The maximum shift of a host atom, outward shift of the neighbours and maximum gap near the Fermi level of 8 point defects in crystals that contain arsenic were determined by r2SCAN+rVV10 calculations in the unnamed code and are presented below.

| crystal | crystal structure | defect | max. shift of a host atom (Å) | mean outward shift of neighbours (Å) | max. gap near the Fermi level (eV) |
|---|---|---|---|---|---|
| PdAs2F12 | P-1 | As vacancy, cell of 29 atoms | 1.1 | 0.155 | 0.679 |
| Al2In3As5 | R3m | In-on-Al antisite (site 1 of 2), cell of 40 atoms | 0.1 | 0.127 | 0.750 |
| AlIn2As2P | Imm2 | As-on-Al antisite, cell of 30 atoms | 0.3 | 0.120 | 0.862 |
| Al4Ga3AsP6 | R3m | Ga-on-Al antisite (site 3 of 4), cell of 56 atoms | 0.0 | -0.001 | 1.412 |
| Ga2InSbAs2 | Imm2 | In-on-Sb antisite, −1% biaxial strain in the (001) plane, cell of 30 atoms | 0.5 | -0.065 | 0.230 |
| LiAsSe2 | C2/m | Se vacancy (6-fold site), cell of 31 atoms | 0.4 | -0.065 | 0.263 |
| Ga3In4AsP6 | Cm | P-on-In antisite (site 3 of 4), cell of 28 atoms | 0.3 | -0.114 | 0.444 |
| Al4Ga4Sb5As3 | Cm | Ga vacancy (site 2 of 4), cell of 31 atoms | 0.6 | -0.219 | 0.207 |

Crystals with a larger outward shift of the neighbours tend to have a larger maximum gap near the Fermi level. One departure from the trend concerns the As vacancy in PdAs2F12 and the Ga-on-Al antisite in Al4Ga3AsP6: the outward shift of the neighbours of the As vacancy in PdAs2F12 is larger (0.155 Å versus -0.001 Å), yet its maximum gap near the Fermi level (0.679 eV) is smaller than that of the Ga-on-Al antisite in Al4Ga3AsP6 (1.412 eV). The mean outward shift of the neighbours is -0.100 Å for the 4 crystals that contain gallium and 0.084 Å for all others.